Calculated density, mean nearest-neighbour distance and formation energy of crystals that contain hafnium

For 9 crystals that contain hafnium, we calculated the density, mean nearest-neighbour distance and formation energy using PBE as implemented in VASP 6.6.1, and the results are collected here. The mean atomic mass is not a calculated result but follows directly from the formula.

```
crystal             density (g/cm³)  mean nearest-neighbour distance (Å)  mean atomic mass (u)  formation energy (eV/atom)
Zr4HfO10 (R-3m)                7.01                                2.207                    47                       -3.41
HfTiV2S8 (Cmm2)                4.12                                2.344                    49                       -0.98
Sr2HfTiO6 (I4/m)               6.33                                2.123                    50                       -3.27
Sr3HfRuO7 (I4mm)               6.36                                2.160                    55                       -2.62
Li2HfWS6 (R3)                  4.82                                2.380                    57                       -0.91
Ba3ZrHfSnO9 (Amm2)             7.02                                2.269                    63                       -2.96
HfPtP2Cl2 (P2/m)               6.65                                2.394                    84                       -0.45
Hf4AlC3 (P6_3/mmc)            10.99                                2.355                    97                       -0.89
Hf2SiC (Pmm2)                 10.11                                2.425                    99                       -0.32
```

The density ranges from 4.12 g/cm³ for HfTiV2S8 to 10.99 g/cm³ for Hf4AlC3. As a general tendency, the density is higher in crystals whose mean atomic mass is higher. Compare Li2HfWS6 and Zr4HfO10: the mean atomic mass is higher for Li2HfWS6 (57 u against 47 u), while the density of Li2HfWS6 is lower (4.82 g/cm³ against 7.01 g/cm³). What makes Li2HfWS6 less dense than Zr4HfO10, even with heavier atoms, is the volume per atom, 19.6 Å³ compared with 11.1 Å³.